### Table of density of states near the Fermi level and maximum atomic spin moment for point defects in crystals that contain oxygen

Using the unnamed code with r2SCAN, I obtained the density of states near the Fermi level and maximum atomic spin moment of 11 point defects in crystals that contain oxygen, listed in the table below.

| crystal | crystal structure | defect | DOS within 0.4 eV of the Fermi level (states/eV per atom) | max. spin moment of an atom (μB) |
|---|---|---|---|---|
| LaNiO3 | R-3c | Ca-doped, cell of 40 atoms | 0.106 | 0.94 |
| La2BiO2 | I4/mmm | Mo-doped, cell of 25 atoms | 0.096 | 3.83 |
| NaFeO2 | R-3m | P-doped, cell of 28 atoms | 0.182 | 3.89 |
| Cu4O3 | I4_1/amd | 8.33% N | 0.238 | 0.57 |
| Sr2TiFeO6 | Fm-3m | Ba-doped, cell of 40 atoms | 0.159 | 3.27 |
| Ba2AlOsO6 | Fm-3m | Sc-doped, cell of 30 atoms | 0.157 | 1.27 |
| NbVO4 | I4_1md | Nb vacancy, cell of 35 atoms | 0.085 | 1.46 |
| HfTi2VO8 | Cmm2 | O vacancy (site 4 of 4), cell of 23 atoms | 0.095 | 1.39 |
| CaRuPb2O6 | R-3 | Sn-doped, cell of 30 atoms | 0.120 | 1.64 |
| MnFe2O4 | spinel | Pt-doped, cell of 28 atoms | 0.289 | 4.26 |
| La3Ni2O6 | I4/mmm | F-doped, cell of 33 atoms | 0.153 | 0.72 |

In this table I see no clear relation between the maximum atomic spin moment and the density of states near the Fermi level. The maximum atomic spin moment of Mo-doped La2BiO2 (3.83 μB) is close to that of P-doped NaFeO2 (3.89 μB), whereas the density of states near the Fermi level is 0.096 states/eV per atom for Mo-doped La2BiO2 and 0.182 states/eV per atom for P-doped NaFeO2.